Films with (100) faces: band gap and ionisation energy

The table below lists the band gap and ionisation energy of 18 films with (100) faces, all calculated with TPSS in VASP. The geometries used here come from an earlier relaxation with PBE.

| crystal | crystal structure | film | band gap (eV) | ionisation energy (eV) |
|---|---|---|---|---|
| Ta2Nb3N5(100) | C2 | 5.2 Å | 0.15 | 3.236 |
| SrSnN2(100) | P4/nmm | 8.0 Å | 0.25 | 3.637 |
| SiGe(100) | Pmma | 15.8 Å, H-capped | 0.86 | 4.518 |
| SiSn(100) | Pmma | 10.5 Å, H-capped | 0.94 | 4.558 |
| SiGe2(100) | Pmn2_1 | 8.0 Å, H-capped | 1.30 | 4.620 |
| TiBrCl(100) | P4/nmm | 11.5 Å | 1.02 | 4.660 |
| ZnHg2Te3(100) | Imm2 | 9.1 Å | 0.95 | 5.092 |
| Al2Ga3SbN6(100) | – | 10 Å, Sb at the surface | 2.29 | 5.140 |
| Ga4SbAsP2(100) | – | 8 Å, Sb at the surface | 1.46 | 5.169 |
| Ga4AsP2N(100) | – | 8 Å, N at the surface | 1.47 | 5.366 |
| Ga2AsP(100) | – | 8 Å, As at the surface | 1.65 | 5.367 |
| Mg5TeSe3S(100) | Imm2 | 6.4 Å | 2.22 | 5.379 |
| Li3PSe4(100) | I-42m | 14.9 Å | 1.47 | 5.412 |
| Cd5TeSe4(100) | I-4m2 | 8.9 Å | 1.34 | 5.531 |
| ZnCd2Se3(100) | I-4m2 | 8.5 Å | 1.59 | 5.720 |
| GaAlN2(100) | – | 10 Å, Al at the surface | 2.40 | 5.832 |
| Al2O3(100) | C2/m | 17.4 Å | 4.34 | 6.853 |
| TiSiO4(100) | Cmmm | 12.6 Å | 1.42 | 7.642 |

As a general trend, a crystal with a higher ionisation energy tends to have a larger band gap too. Compare TiSiO4(100) with Al2Ga3SbN6(100). The ionisation energy is 7.642 eV for TiSiO4(100) and 5.140 eV for Al2Ga3SbN6(100), so TiSiO4(100) has the higher ionisation energy, but its band gap is smaller: 1.42 eV against 2.29 eV. The highest ionisation energy in the table belongs to TiSiO4(100), at 7.642 eV, and the lowest to Ta2Nb3N5(100), at 3.236 eV.